**Computed band gaps across crystals of space group C2**

Calculations with vdW-DF-cx, carried out in SIESTA, give the band gaps of the 8 crystals of space group C2 listed below. Prior to the calculations reported here, each structure was relaxed with r2SCAN. The mean atomic mass follows from the chemical formula alone and is not a result of the calculations.

| crystal | mean atomic mass (u) | band gap (eV) |
|---|---|---|
| Cd4Ge3SnAs8 | 86.6 | 0.000 |
| Cd4GeSn3As8 | 92.4 | 0.000 |
| Ni4WMo3S16 | 50.8 | 0.000 |
| RuMo | 98.5 | 0.000 |
| Ni4WMo3O16 | 40.1 | 0.278 |
| Mg2Cd2HgSe5 | 86.9 | 1.137 |
| Ge3SnO7 | 40.8 | 1.413 |
| MgGe3O7 | 32.2 | 2.765 |

Where the mean atomic mass is higher, the band gap is mostly smaller. For Mg2Cd2HgSe5 and Ni4WMo3S16 the tendency does not hold. With 86.9 u, the mean atomic mass of Mg2Cd2HgSe5 is higher than the 50.8 u of Ni4WMo3S16, yet its band gap, 1.137 eV, is larger than 0.000 eV. Averaged over the 3 crystals that contain oxygen, the band gap is 1.485 eV. For the remaining crystals the mean is 0.227 eV.